Below are 10 crystals of space group R3m. Their density and mean nearest-neighbour distance were calculated with PET-OMat-S. The program was UPET. The mean atomic mass was not calculated. It is taken from the formula.

```
crystal,mean atomic mass (u),density (g/cm³),mean nearest-neighbour distance (Å)
Y2CdP2Br2,73,4.0,2.69
ZrHf2Ti2O10,47,7.5,2.11
Cd2Pb3Se2S3,110,7.1,2.90
TiSi3O8,22,1.9,1.64
MgPbSeC,81,5.7,2.35
Fe3Ni3Pt,77,10.5,2.50
AlCuS2,39,3.4,2.24
YH3C3O6,17,2.9,1.28
Fe3Co3Si2,50,7.5,2.42
SnPbO3,75,8.6,2.14
```

Crystals with a larger mean nearest-neighbour distance mostly have a higher mean atomic mass as well. An exception is Y2CdP2Br2. Its mean nearest-neighbour distance of 2.69 Å is larger than the 2.35 Å of MgPbSeC. Its mean atomic mass of 73 u is lower than the 81 u of MgPbSeC. Cd2Pb3Se2S3 has the largest mean nearest-neighbour distance, with 2.90 Å. YH3C3O6 has the smallest, with 1.28 Å.